**Crystals of space group P4/mmm compared by minimum direct gap and mean nearest-neighbour distance**

We take 14 crystals of space group P4/mmm and compare their minimum direct gap and mean nearest-neighbour distance, calculated with PBE using VASP.

| crystal | minimum direct gap (eV) | mean nearest-neighbour distance (Å) |
|---|---|---|
| CsRbCl2 | 4.9 | 3.5320 |
| Tl2PdCl4 | 1.5 | 2.6209 |
| LaBi2ClO4 | 1.6 | 2.4499 |
| ZrHfPb2O6 | 2.4 | 2.2519 |
| La2LuScO6 | 2.3 | 2.2252 |
| LiZr2SbO6 | 2.0 | 2.2186 |
| KYHf2O6 | 3.4 | 2.2011 |
| Hf3TiO8 | 1.4 | 2.1673 |
| Sc2ZrPbO6 | 1.2 | 2.1530 |
| NbGaPb2O6 | 1.3 | 2.1322 |
| NbGaSn2O6 | 0.9 | 2.1208 |
| LaGa2BiO6 | 2.7 | 2.1140 |
| LiMg6InO8 | 2.7 | 2.0900 |
| LaAl2BiO6 | 3.1 | 2.0558 |

In this table, minimum direct gap and mean nearest-neighbour distance show no clear relation. CsRbCl2 has the largest minimum direct gap in the table, 4.9 eV, while NbGaSn2O6 has the smallest, 0.9 eV.